### Data set of transverse speed of sound, mean nearest-neighbour distance, Poisson's ratio and shear modulus for crystals of space group C2

Each row of the table is one of 12 crystals of space group C2, and the columns give the transverse speed of sound, mean nearest-neighbour distance, Poisson's ratio and shear modulus. All values come from calculations with PET-OMAD-S+D3(BJ), run in UPET.

| crystal | transverse speed of sound (km/s) | mean nearest-neighbour distance (Å) | Poisson's ratio | shear modulus (GPa) |
|---|---|---|---|---|
| Zn2Cd2Te3Se | 1.73 | 2.54 | 0.35 | 17.9 |
| Zn6Te2Se3S | 2.19 | 2.40 | 0.32 | 26.7 |
| Al3GaIn2Sb2As4 | 2.28 | 2.51 | 0.31 | 26.0 |
| Si2GeS6 | 2.34 | 2.14 | 0.31 | 16.0 |
| Hf3Si3N8 | 3.18 | 1.79 | 0.31 | 77.7 |
| AlGaInSbAs2 | 2.23 | 2.51 | 0.31 | 25.9 |
| AlGa3In2Sb2As4 | 2.18 | 2.51 | 0.31 | 26.0 |
| Al2In4B2Sb3As5 | 2.33 | 2.35 | 0.30 | 30.0 |
| MgZn5Al4N8 | 2.76 | 1.90 | 0.30 | 33.3 |
| Al3InSb2As2 | 2.48 | 2.51 | 0.29 | 28.8 |
| Mg3Zn3Al4N8 | 4.07 | 1.93 | 0.29 | 69.0 |
| Al2Ga4PN5 | 4.12 | 1.96 | 0.28 | 83.7 |

The transverse speed of sound and the mean nearest-neighbour distance tend to run in opposite directions here: a higher transverse speed of sound usually comes with a smaller mean nearest-neighbour distance. Compare Al3InSb2As2 with Zn6Te2Se3S. Although Al3InSb2As2 has the higher transverse speed of sound (2.48 km/s, against 2.19 km/s for Zn6Te2Se3S), its mean nearest-neighbour distance of 2.51 Å is larger than the 2.40 Å of Zn6Te2Se3S. The highest transverse speed of sound in the table belongs to Al2Ga4PN5, at 4.12 km/s. The lowest belongs to Zn2Cd2Te3Se, at 1.73 km/s.